The table below lists the density and mean nearest-neighbour distance of 9 crystals of space group P3m1, as they were calculated with MACE-MPA-0 in MACE. Unlike the other columns, the mean atomic mass was not calculated but taken from the chemical formula.

| crystal | density (g/cm³) | mean nearest-neighbour distance (Å) | mean atomic mass (u) |
|---|---|---|---|
| SiSn2 | 4.871 | 2.636 | 88.50 |
| Zr3Hf3C4 | 9.136 | 2.259 | 85.72 |
| Ge5Sn2C | 5.448 | 2.403 | 76.57 |
| Hf2WMo3N6 | 11.777 | 2.210 | 76.06 |
| TaMoCN | 11.628 | 2.185 | 75.73 |
| Zn8SeS7 | 4.151 | 2.366 | 51.65 |
| NaCu4S3O | 4.459 | 2.185 | 43.26 |
| TiCrAlC | 4.645 | 2.189 | 34.71 |
| AlGa2BN4 | 4.856 | 1.788 | 29.16 |

Crystals with a higher mean atomic mass tended to have a larger mean nearest-neighbour distance as well. One exception was Hf2WMo3N6: its mean atomic mass was higher than that of Zn8SeS7 (76.06 u against 51.65 u), yet its mean nearest-neighbour distance, 2.210 Å, was smaller than the 2.366 Å of Zn8SeS7. The values of the mean nearest-neighbour distance spanned the range between AlGa2BN4, with 1.788 Å, and SiSn2, with 2.636 Å.